## Computed net spin moment per atom, density of states near the Fermi level and degree of spin polarisation near the Fermi level for crystals that contain cobalt

Using r2SCAN in VASP 6.6.1, we calculated the net spin moment per atom, density of states near the Fermi level and degree of spin polarisation near the Fermi level of 9 crystals that contain cobalt, and the results are collected in the table below. Before any of these values were calculated, the structures were relaxed using LDA. Unlike the other columns, the mean atomic mass was not calculated but simply read off the chemical formula.

| crystal | structure | net moment per atom (μB) | DOS within 0.2 eV of the Fermi level (states/eV per atom) | degree of spin polarisation (%) | mean atomic mass (u) |
|---|---|---|---|---|---|
| Fe2CoNi | P4/mmm | 2.065 | 0.9 | 70.89 | 57.33 |
| Fe5Co3Ni2 | P4/mmm | 2.118 | 0.8 | 71.63 | 57.34 |
| NbAlCo6 | P4/mmm | 0.712 | 0.8 | 83.25 | 59.19 |
| Fe2CoNiB2 | Fmm2 | 0.988 | 0.6 | 47.71 | 41.82 |
| Co3Au3Sn2 | R3m | 0.602 | 0.6 | 48.23 | 125.64 |
| Co3Ag3Sn2 | R3m | 0.591 | 0.5 | 35.32 | 92.23 |
| Fe5Co3Pd2 | P4/mmm | 2.063 | 0.5 | 49.97 | 66.89 |
| MnZn3Be3Co | P-4m2 | 0.444 | 0.4 | 19.95 | 42.13 |
| Fe2CoNiB4 | Pm | 0.187 | 0.4 | 39.74 | 34.07 |

- The density of states near the Fermi level and the net spin moment per atom move together for most of these crystals, a higher density of states near the Fermi level generally coming with a larger net spin moment per atom.
- The trend is not without exceptions. The density of states near the Fermi level of NbAlCo6 is higher than that of Fe5Co3Pd2, 0.8 states/eV per atom compared with 0.5 states/eV per atom, but the net spin moment per atom of NbAlCo6 is smaller: 0.712 μB against 2.063 μB.
- For net spin moment per atom, Fe5Co3Ni2 sits at the upper end of the table with 2.118 μB and Fe2CoNiB4 at the lower end with 0.187 μB.
- Among the 5 crystals that contain iron, the mean net spin moment per atom comes to 1.484 μB, whereas the other crystals average 0.587 μB.